Debye temperature and net spin moment per atom across crystals of two elements

This entry covers 6 crystals of two elements. Their Debye temperature and net spin moment per atom come from r2SCAN+rVV10 calculations run in the unnamed plane-wave code.

| crystal | structure | elastic Debye temperature (K) | net moment per atom (μB) |
|---|---|---|---|
| FeCo3 | Cu3Au type | 429 | 2.033 |
| TiCo | CsCl type | 516 | 0.446 |
| VTe2 | Pa-3 | 290 | 1.000 |
| FeCo | CsCl type | 551 | 2.400 |
| FeIr3 | Cu3Au type | 407 | 0.901 |
| Co3W | Cu3Au type | 524 | 0.255 |

Looking at the Debye temperature, VTe2 is at the low end of the table with 290 K and FeCo at the high end with 551 K. The net spin moment per atom does not follow the Debye temperature in any clear way here.